### Computed shear modulus and elastic constant C44 of selected crystals that contain phosphorus

The table lists the shear modulus and elastic constant C44 of 6 crystals that contain phosphorus, calculated with PET-OMAD-S in UPET. The mean atomic mass column is obtained from composition alone, not from the calculations.

```
crystal     structure  mean atomic mass (u)  shear modulus (GPa)  C44 (GPa)
Al6SbAs4P          R3                  51.2                 34.9      29.08
BPO4              I-4                  17.6                 59.8      64.62
In4AsP3         P-43m                  78.4                 30.0      40.36
Cs4HgP2          R-3m                 113.5                  6.2       4.49
YScAl2P4         R-3m                  39.0                 50.9      55.53
Al3Ga2AsP4        R3m                  41.9                 41.6      35.97
```

Among the listed crystals, elastic constant C44 is highest for BPO4 (64.62 GPa) and lowest for Cs4HgP2 (4.49 GPa). A higher elastic constant C44 is mostly accompanied by a higher shear modulus. For In4AsP3 and Al6SbAs4P the trend does not hold: In4AsP3 has the higher elastic constant C44 (40.36 GPa, 29.08 GPa for Al6SbAs4P), and its shear modulus of 30.0 GPa is lower than the 34.9 GPa of Al6SbAs4P.